Crystals of space group Pm, with calculated effective hole mass, effective electron mass and band gap

The table below lists effective hole mass, effective electron mass and band gap for 12 crystals of space group Pm, calculated with GLLB-SC in GPAW. The structures used were those relaxed previously with PBE, a separate method. Mean atomic masses follow from the formulas alone and are not part of the computed results.

```
crystal       mean atomic mass (u)  hole mass (mₑ)  electron mass (mₑ)  band gap (eV)
Ba5Sr3Zn4S12                    66           0.886               0.460           4.03
HfSiGeN4                        48           1.587               0.381           3.64
MgZn3SeS3                       49           0.468               0.199           3.35
Al2GaInN4                       37           0.652               0.237           2.83
Mg4Zn4Te5Se3                    77           0.433               0.164           2.16
Zn7HgSe4S4                      69           0.377               0.140           1.99
MgZn2CdTe4                      97           0.298               0.117           1.70
Ga8As3P5                        59           0.208               0.175           1.57
Zn7HgSe8                        81           0.309               0.097           1.40
Zn3Be2Te3SeS                    71           0.308               0.183           1.20
Zn8Te3Se3S2                     75           0.298               0.124           1.06
MgHg3SeS3                      100           0.219               0.081           0.72
```

As a tendency, the crystals whose effective hole mass is larger also show a larger band gap. One departure from this concerns Zn8Te3Se3S2 and Ga8As3P5. Although the effective hole mass of Zn8Te3Se3S2 is larger, at 0.298 mₑ against 0.208 mₑ, its band gap is smaller, at 1.06 eV against 1.57 eV.

Another exception is found for Zn7HgSe8 and MgZn2CdTe4. Although Zn7HgSe8 has the larger effective hole mass (0.309 mₑ, against 0.298 mₑ for MgZn2CdTe4), its band gap of 1.40 eV is smaller than that of MgZn2CdTe4, which is 1.70 eV. The 7 crystals that contain selenium have a mean band gap of 1.70 eV. The others have a mean of 2.75 eV.

The calculations do not establish that every one of these crystals can be produced. Some of them exist only on paper.